This covers 12 crystals that contain aluminium. The degree of spin polarisation near the Fermi level, maximum atomic spin moment and density of states near the Fermi level in the table were all obtained from PBE calculations in SIESTA 5.4.2. The crystal structures were relaxed beforehand with a different method, PBEsol.

| crystal | structure | degree of spin polarisation (%) | max. spin moment of an atom (μB) | DOS within 0.2 eV of the Fermi level (states/eV per atom) |
|---|---|---|---|---|
| Li2AlNiO4 | C2/m | 99.99 | 0.774 | 0.247 |
| TiAl2BiO6 | R32 | 99.87 | 0.938 | 0.312 |
| AlFeO3 | R32 | 1.92 | 3.934 | 0.419 |
| AlFeBi2O6 | Fm-3m | 7.79 | 3.569 | 0.507 |
| MnAlCd2 | Heusler | 38.53 | 3.592 | 0.556 |
| Al2Ni3 | P4/mmm | 12.77 | 0.227 | 0.648 |
| Al3CoRh4 | P3m1 | 11.24 | 1.132 | 0.656 |
| Al2Co2Cu3 | R3m | 48.34 | 1.653 | 0.715 |
| AlCoAu | P3m1 | 42.92 | 1.010 | 0.735 |
| Mn3Al2Co3N2 | Pmmm | 2.81 | 1.035 | 0.820 |
| AlCo2Mo | Heusler | 31.99 | 1.122 | 0.883 |
| Al2Co3Ni | Amm2 | 62.28 | 1.570 | 0.905 |

As far as this table goes, the degree of spin polarisation near the Fermi level doesn't follow the density of states near the Fermi level in any consistent way. The highest density of states near the Fermi level here belongs to Al2Co3Ni, at 0.905 states/eV per atom. The lowest density of states near the Fermi level belongs to Li2AlNiO4, at 0.247 states/eV per atom.